# Crystals that contain platinum: volume per atom and formation energy

The volume per atom and formation energy tabulated here were calculated for 13 crystals that contain platinum. The calculations used r2SCAN and were run in VASP 6.6.1. Mean atomic masses are included for reference. They are fixed by the composition and do not come from the calculations.

```
crystal              volume per atom (Å³)  mean atomic mass (u)  formation energy (eV/atom)
Cu5Pt (P2/m)                       12.273                    85                     −0.0850
Al3CoNiPt (Amm2)                   12.678                    66                     −0.7640
NiPtSi2 (Pmn2_1)                   13.603                    77                     −0.5717
CaPt4O8 (R-3m)                     14.610                    73                     −0.8386
NiPt4WMoSi5 (Pm)                   14.665                   105                     −0.4467
Ti2Pt2SiGe (Pmn2_1)                15.194                    98                     −0.9647
Ga7Pt3 (Im-3m)                     17.024                   107                     −0.5570
Ti4PdPt3Si3Sn (R3m)                17.531                    91                     −0.9258
PtW2 (fluorite)                    18.476                   188                      0.9161
Ti4PdPt3Sn4 (P-43m)                19.755                   113                     −0.8686
LaPtGe (I4_1md)                    23.037                   136                     −1.2224
Pt4BiSb7 (R3)                      23.258                   153                     −0.4996
In6Pt (P4/mmm)                     24.560                   126                     −0.1836
```

As a rule, though not without exceptions, the crystals with a higher mean atomic mass are also those with a larger volume per atom. One departure from the trend involves PtW2 and In6Pt. The mean atomic mass is 188 u for PtW2 and 126 u for In6Pt, whereas the volume per atom is 18.476 Å³ and 24.560 Å³ respectively, so the volume per atom of PtW2 is smaller despite its higher mean atomic mass.

Averaged over the 3 crystals that contain nickel, the volume per atom is 13.649 Å³. For the remaining crystals the average is 18.572 Å³. The volume per atom ranges from 12.273 Å³ for Cu5Pt up to 24.560 Å³ for In6Pt.